The table holds calculated electron affinity and minimum direct gap for 7 films with (111) faces. The method was HSE03, and the program was VASP. The structures used here come from an earlier relaxation with PBE.

| crystal | crystal structure | film | electron affinity (eV) | minimum direct gap (eV) |
|---|---|---|---|---|
| Cu2O(111) | Pn-3m | 10.0 Å | 4.1 | 1.6 |
| Ge(111) | diamond | 16.6 Å, H-capped | 4.0 | 0.7 |
| Li4Cu2Te3(111) | – | 11 Å, Cu at the surface | 3.7 | 1.8 |
| Li4In2Te3(111) | – | 11 Å, In at the surface | 2.7 | 2.3 |
| Li2Te(111) | – | 11 Å, Li at the surface | 1.6 | 3.6 |
| Na2Li4Te3(111) | – | 11 Å, Na at the surface | 1.2 | 2.0 |
| Li2S(111) | antifluorite | 6.6 Å | 1.1 | 4.2 |

The minimum direct gap and the electron affinity mostly move in opposite ways. A crystal with a larger minimum direct gap usually has a smaller electron affinity. Cu2O(111) has a larger minimum direct gap than Ge(111) (1.6 eV against 0.7 eV). Yet its electron affinity is larger: 4.1 eV against 4.0 eV. The electron affinity ranges from 1.1 eV for Li2S(111) to 4.1 eV for Cu2O(111).